# A table of point defects in crystals that contain copper: maximum atomic spin moment and density of states near the Fermi level

For each of 9 point defects in crystals that contain copper, the table gives the maximum atomic spin moment and density of states near the Fermi level, computed with WC using the SIESTA 5.4.2 code. Before any of these values were calculated, the structures were relaxed using PBEsol.

| crystal | crystal structure | defect | max. spin moment of an atom (μB) | DOS within 0.4 eV of the Fermi level (states/eV per atom) |
|---|---|---|---|---|
| Cu3AsSe4 | I-42m | Mn-doped, cell of 32 atoms | 3.792 | 0.41 |
| NiCu3 | Cu3Au type | 8.33% Mn | 3.350 | 0.47 |
| AlFeCu3Pd3 | P-4m2 | 8.33% Ga | 3.228 | 0.61 |
| Fe2Co3Cu3 | P-4m2 | 16.7% Ni | 2.683 | 0.79 |
| CoNiCu | P3m1 | 11.1% Li | 1.601 | 1.04 |
| Co5Cu | P-62m | 25% Ni | 1.596 | 0.88 |
| Co4Cu3 | P3m1 | 12.5% Ni | 1.593 | 0.77 |
| CoCu5 | R-3m | Co vacancy, cell of 23 atoms | 1.524 | 0.70 |
| Mg2ZnCuO4 | P-6m2 | Zn vacancy, cell of 31 atoms | 0.470 | 0.25 |

There is no obvious pattern linking the maximum atomic spin moment to the density of states near the Fermi level in this set. If the table is split in two, the 5 crystals that contain cobalt average 0.84 states/eV per atom in density of states near the Fermi level, while the remaining ones average 0.43 states/eV per atom.